## Numerical experiment: formation energy and lattice parameter a of crystals of space group I-42d that contain arsenic

The following table gives the formation energy and lattice parameter a of 11 crystals of space group I-42d that contain arsenic. The values are results of PET-OMat-S calculations carried out in UPET 0.3.1.

```
crystal  formation energy (eV/atom)  a (Å)
MgHfAs2                       −0.49   6.10
GaAlAs2                       −0.40   5.74
MgSnAs2                       −0.30   6.15
MgSiAs2                       −0.30   5.95
MgGeAs2                       −0.26   6.02
In2AsP                        −0.23   6.07
ZnSiAs2                       −0.19   5.67
ZnSnAs2                       −0.18   5.94
BeGeAs2                       −0.18   5.44
ZnGeAs2                       −0.15   5.75
CdSnAs2                       −0.12   6.24
```

No crystal in the table exceeds CdSnAs2 in formation energy (−0.12 eV/atom), and none falls below MgHfAs2 (−0.49 eV/atom). The lattice parameter a and the formation energy show no evident connection here.